The following table holds calculated values. It gives the maximum shift of a host atom and maximum gap near the Fermi level for 13 aluminium interstitials. The calculations used PBEsol in VASP.

```
crystal	crystal structure	defect	max. shift of a host atom (Å)	max. gap near the Fermi level (eV)
AlN	wurtzite	Al interstitial, cell of 37 atoms	1.845	1.839
Al4SiO8	C2/m	Al interstitial, cell of 27 atoms	1.664	1.673
AlInCdO4	Imma	Al interstitial, cell of 29 atoms	1.578	0.732
Al3InO6	R-3	Al interstitial, cell of 31 atoms	1.403	2.401
GaAlN2	P3m1	Al interstitial, +1.6% biaxial strain in the (0001) plane, cell of 33 atoms	0.779	1.120
ScAl2InO6	P-3m1	Al interstitial, cell of 31 atoms	0.323	1.555
AlGa2AsP2	P3m1	Al interstitial, cell of 25 atoms	0.253	0.409
AlGa5Sb6	P3m1	Al interstitial, cell of 37 atoms	0.234	0.306
AlAs	zinc blende	Al interstitial, cell of 33 atoms	0.201	0.283
Al2GaIn2P5	Imm2	Al interstitial, cell of 31 atoms	0.199	0.703
Al3SbAs2	I-4m2	Al interstitial, cell of 31 atoms	0.190	0.602
Al10Sb5As4P	P1	Al interstitial, cell of 41 atoms	0.189	0.450
Al5GaP6	Pm	Al interstitial, cell of 25 atoms	0.183	0.547
```

In most cases, the crystal with the larger maximum gap near the Fermi level also has the larger maximum shift of a host atom. The Al interstitial in Al5GaP6 and the Al interstitial in AlAs form an exception. The Al interstitial in Al5GaP6 has the larger maximum gap near the Fermi level of the two, with 0.547 eV against 0.283 eV. Its maximum shift of a host atom, however, is smaller, with 0.183 Å against 0.201 Å. The comparison of the Al interstitial in Al2GaIn2P5 with the Al interstitial in AlGa2AsP2 also runs against the tendency. The maximum gap near the Fermi level is 0.703 eV for the Al interstitial in Al2GaIn2P5 and 0.409 eV for the Al interstitial in AlGa2AsP2, so it is larger for the Al interstitial in Al2GaIn2P5. The maximum shift of a host atom is 0.199 Å for the Al interstitial in Al2GaIn2P5 and 0.253 Å for the Al interstitial in AlGa2AsP2, so it is smaller for the Al interstitial in Al2GaIn2P5.